# Density, band gap and density of states near the Fermi level of crystals that contain selenium

Values for density, band gap and density of states near the Fermi level of 8 crystals that contain selenium come from PBEsol calculations run in GPAW 26.7.0.

```json
[
  {"crystal": "NaSe3N (R-3c)", "density (g/cm³)": 3.54, "band gap (eV)": 0.0, "DOS within 0.2 eV of the Fermi level (states/eV per atom)": 0.713},
  {"crystal": "NbWSe4 (Cmmm)", "density (g/cm³)": 7.56, "band gap (eV)": 0.0, "DOS within 0.2 eV of the Fermi level (states/eV per atom)": 0.689},
  {"crystal": "TiSe (NiAs type)", "density (g/cm³)": 6.38, "band gap (eV)": 0.0, "DOS within 0.2 eV of the Fermi level (states/eV per atom)": 0.566},
  {"crystal": "KNbSe3 (cubic perovskite)", "density (g/cm³)": 4.75, "band gap (eV)": 0.0, "DOS within 0.2 eV of the Fermi level (states/eV per atom)": 0.490},
  {"crystal": "Cd2TeSe (R-3m)", "density (g/cm³)": 7.32, "band gap (eV)": 0.0, "DOS within 0.2 eV of the Fermi level (states/eV per atom)": 0.319},
  {"crystal": "AlAuTeSe (P4/nmm)", "density (g/cm³)": 7.97, "band gap (eV)": 0.0, "DOS within 0.2 eV of the Fermi level (states/eV per atom)": 0.268},
  {"crystal": "Ca2Sn2Te3Se3 (Cm)", "density (g/cm³)": 5.28, "band gap (eV)": 0.0, "DOS within 0.2 eV of the Fermi level (states/eV per atom)": 0.198},
  {"crystal": "Sc2TeSeO (R3m)", "density (g/cm³)": 5.47, "band gap (eV)": 0.0, "DOS within 0.2 eV of the Fermi level (states/eV per atom)": 0.172}
]
```

I see no consistent link between the density of states near the Fermi level and the density in these data. AlAuTeSe has the highest density (7.97 g/cm³), NaSe3N the lowest (3.54 g/cm³).